We calculate the surface energy and mean nearest-neighbour distance of 14 films with (010) faces. We use PET-OMat-S and run the calculations in UPET. The table below shows the results.

| crystal | crystal structure | film | surface energy (J/m²) | mean nearest-neighbour distance (Å) |
|---|---|---|---|---|
| Fe3Co(010) | Cmmm | 6.0 Å | 2.440 | 2.4294 |
| NbMo(010) | Cmmm | 13.8 Å | 2.380 | 2.7467 |
| FeCo(010) | P2_1/m | 10.0 Å | 2.337 | 2.4000 |
| HfTiC(010) | Cmmm | 7.6 Å | 2.083 | 2.1675 |
| CoNiSiGe(010) | Pmc2_1 | 5.8 Å | 1.885 | 2.2599 |
| NbAl6W(010) | C2/m | 7.7 Å | 1.806 | 2.6681 |
| Al2NiCu(010) | Cm | 8.7 Å | 1.718 | 2.4521 |
| MnNiP(010) | Pnma | 5.2 Å | 1.690 | 2.2627 |
| TiAl6Ni(010) | C2/m | 9.8 Å | 1.240 | 2.6077 |
| YbBiSb(010) | Amm2 | 6.9 Å | 0.641 | 3.1059 |
| Ca2ZnPt(010) | Amm2 | 8.4 Å | 0.620 | 2.7341 |
| Ca2GaAg(010) | Amm2 | 4.1 Å | 0.595 | 2.8729 |
| Cu2SnS3(010) | Cc | 11.4 Å | 0.396 | 2.3067 |
| BeCd2Se2S(010) | Imm2 | 6.1 Å | 0.364 | 2.3643 |

At the top of the mean nearest-neighbour distance scale stands YbBiSb(010), with 3.1059 Å. At the bottom stands HfTiC(010), with 2.1675 Å. The surface energy neither rises nor falls in any clear way with the mean nearest-neighbour distance here. NbMo(010) and Ca2ZnPt(010) match closely in mean nearest-neighbour distance, at 2.7467 Å and 2.7341 Å. In surface energy they differ clearly, with 2.380 J/m² and 0.620 J/m².